### Films with (111) faces that contain germanium: band gap and electron affinity

For 8 films with (111) faces that contain germanium, the band gap and electron affinity are given in the following table. The values were obtained from calculations with PBEsol in GPAW.

| crystal | crystal structure | film | band gap (eV) | electron affinity (eV) |
|---|---|---|---|---|
| Cs2GeCl6(111) | Fm-3m | 5.9 Å | 2.45 | 4.099 |
| Mg2Ge(111) | antifluorite | 3.7 Å | 0.64 | 2.892 |
| Ge(111) | diamond | 9.8 Å, H-capped | 0.45 | 4.023 |
| Ge4H(111) | – | 13 Å, H-capped, H at the surface | 0.34 | 4.061 |
| Mg4Be2Ge3(111) | – | 11 Å, Be at the surface | 0.31 | 4.598 |
| Ge4Cl(111) | – | 13 Å, H-capped, Cl at the surface | 0.22 | 5.652 |
| Ge4F(111) | – | 13 Å, H-capped, F at the surface | 0.20 | 6.880 |
| Ge4Br(111) | – | 13 Å, H-capped, Br at the surface | 0.19 | 5.230 |

In general, the band gap tends to be smaller where the electron affinity is larger. This is a tendency, not a strict rule. The trend does not hold everywhere. Compared with Ge(111), Cs2GeCl6(111) has a larger electron affinity (4.099 eV against 4.023 eV), but its band gap is larger (2.45 eV against 0.45 eV).

If Cs2GeCl6(111) is compared with Ge4H(111), almost equal values of electron affinity are found, 4.099 eV and 4.061 eV. The band gap is clearly different, though: 2.45 eV and 0.34 eV. Of all crystals in the table, Ge4F(111) has the largest electron affinity, 6.880 eV, while Mg2Ge(111) has the smallest electron affinity, 2.892 eV.